Below are calculated volume per atom and maximum zone-centre phonon frequency without LO shift for 9 crystals that contain selenium. The values come from PBEsol calculations run in Quantum ESPRESSO.

```
crystal            volume per atom (Å³)  max. phonon at Γ, no LO shift (cm⁻¹)
Li2NbSe2 (P-4m2)                  20.46                                413.63
Zn3SeS2 (Imm2)                    20.17                                326.56
In2SeS2 (Imm2)                    26.49                                293.12
ZrSe2 (P2_1/c)                    22.65                                246.01
Hg6Te3Se2S (P3m1)                 31.17                                232.44
GaCdSbSe (R3m)                    28.24                                223.41
PtPbTeSe (R3m)                    24.93                                181.49
HgCdSe2 (R3m)                     28.59                                180.63
La2Se3 (P-3m1)                    28.87                                175.47
```

Where the volume per atom is larger, the maximum zone-centre phonon frequency without LO shift is usually lower. Compare Hg6Te3Se2S and PtPbTeSe: volume per atom 31.17 Å³ and 24.93 Å³, maximum zone-centre phonon frequency without LO shift 232.44 cm⁻¹ and 181.49 cm⁻¹. Despite the larger volume per atom, Hg6Te3Se2S has the higher maximum zone-centre phonon frequency without LO shift. Hg6Te3Se2S marks the upper end of the volume per atom range with 31.17 Å³, and Zn3SeS2 the lower end with 20.17 Å³.

Calculations of this kind say nothing about synthesisability. Some of the crystals listed are known only on paper.